## Calculated density and volume per atom of crystals of space group Pmm2

The following table contains calculated density and volume per atom for 11 crystals of space group Pmm2. All calculations used WC and were run in SIESTA.

```
crystal      density (g/cm³)  volume per atom (Å³)
Mg2Zn2Te3Se             4.50                29.541
Ga2In2AsP3              4.70                23.700
TaNb3Bi4               11.75                22.884
Lu2Al3In3               7.83                20.559
Lu2Zn3In3               9.27                19.940
Ag3Au3Sn2              12.89                18.542
TiNbGe2                 7.26                16.345
TiNbV2Si4               5.22                14.126
Sr2ScTaO6               6.29                13.123
Sc3GaN4                 4.24                12.755
ZrHf2VO8                8.23                10.540
```

For the crystals considered here, knowing the volume per atom gives little indication of the density. The density is the mean atomic mass divided by the volume per atom. With the mass in u and the volume in Å³, multiplying by 1.6605 gives the density in g/cm³. Across the table, the volume per atom is largest for Mg2Zn2Te3Se (29.541 Å³) and smallest for ZrHf2VO8 (10.540 Å³).

Whether each of these crystals can actually be prepared is not addressed by the calculations, and several exist only as theoretical structures.